### Crystals of the CsCl type, formation energy, maximum atomic spin moment and degree of spin polarisation near the Fermi level

The table below holds the formation energy, maximum atomic spin moment and degree of spin polarisation near the Fermi level for 6 crystals of the CsCl type. All values are computed with AM05 in SIESTA.

| crystal | formation energy (eV/atom) | max. spin moment of an atom (μB) | degree of spin polarisation (%) |
|---|---|---|---|
| CoMo | 0.2918 | 1.39 | 30.8 |
| CoNi | 0.1678 | 1.64 | 79.5 |
| FePd | 0.1152 | 3.04 | 84.2 |
| FeNi | 0.1009 | 2.70 | 79.5 |
| FePt | -0.0115 | 2.99 | 82.1 |
| CoSi | -0.5749 | 0.39 | 47.0 |

I could not find a clear link between the degree of spin polarisation near the Fermi level and the formation energy in these data. Of all the crystals here, CoMo has the highest formation energy (0.2918 eV/atom) and CoSi the lowest formation energy (-0.5749 eV/atom).